# Data on crystals of space group Cmcm that contain cobalt: density and volume per atom

All density and volume per atom values for the 15 crystals of space group Cmcm that contain cobalt below were calculated in UPET at the PET-OMat-S level.

```
crystal  density (g/cm³)  volume per atom (Å³)
Co6Rh                8.9                12.173
NaCoF3               3.9                11.938
AlCoRu               7.9                13.019
Fe2CoCu              8.4                11.515
CoRh                10.5                12.736
CoRu                11.0                12.113
MnFe2Co              9.2                10.224
CoHO2                5.0                 7.679
ThGa4Co              8.7                18.082
AlFeCo2              7.2                11.575
LaCoPb2              9.8                25.890
ZrCoH3               6.4                 7.913
Fe2CoRh              9.0                12.602
CoHS2                3.7                14.007
LaCoGe2              7.3                19.501
```

Within this set, knowing the density of a crystal says little about its volume per atom. Dividing the mean atomic mass, in u, by the volume per atom, in Å³, and multiplying by 1.6605 yields the density in g/cm³.